The table lists band gap and effective hole mass for 8 crystals of three elements. All values were calculated with PBEsol+U in Quantum ESPRESSO. The crystal structures were relaxed beforehand with PBE, a different method.

```
crystal          band gap (eV)  hole mass (mₑ)
MgZnSe2 (P3m1)             1.5            0.34
FeTeS (Pmn2_1)             0.5            0.41
TiGeO3 (Amm2)              2.3            0.75
MgZnO2 (P3m1)              1.8            0.82
SiGeO4 (I4_1md)            2.7            1.28
HfSiO4 (I4_1md)            3.2            1.76
TiSiO4 (Cmmm)              1.4            1.79
ZnSnO2 (P3m1)              0.7            2.28
```

Sorting by effective hole mass gives no clear order in the band gap. HfSiO4 and TiSiO4 have nearly the same effective hole mass, 1.76 mₑ and 1.79 mₑ. Their band gap differs clearly: 3.2 eV against 1.4 eV. Split the table by whether the crystals contain silicon. The 3 that do have a mean band gap of 2.4 eV. The others have a mean of 1.4 eV. HfSiO4 has the largest band gap in the table, 3.2 eV. The smallest band gap belongs to FeTeS, with 0.5 eV.